### Comparing crystals of space group Pm that contain phosphorus by band gap and effective electron mass

Here are 6 crystals of space group Pm that contain phosphorus, each with its band gap and effective electron mass as calculated using mBJ in VASP. The structures used here come from an earlier relaxation with PBEsol, a different method from the one used for the values.

```
crystal        band gap (eV)  electron mass (mₑ)
Ca12AsP3N4               1.9                0.58
Ca12As3PN4               1.7                0.48
Al10Sb3As2P5             1.3                0.32
Al5SbAsP3                1.3                0.33
Ga3In3Sb3AsP2            0.4                0.08
Ga3In3Sb3As2P            0.3                0.06
```

The band gap and the effective electron mass move together for most of these crystals, a larger band gap generally coming with a larger effective electron mass. The band gap spans the range from 0.3 eV for Ga3In3Sb3As2P to 1.9 eV for Ca12AsP3N4.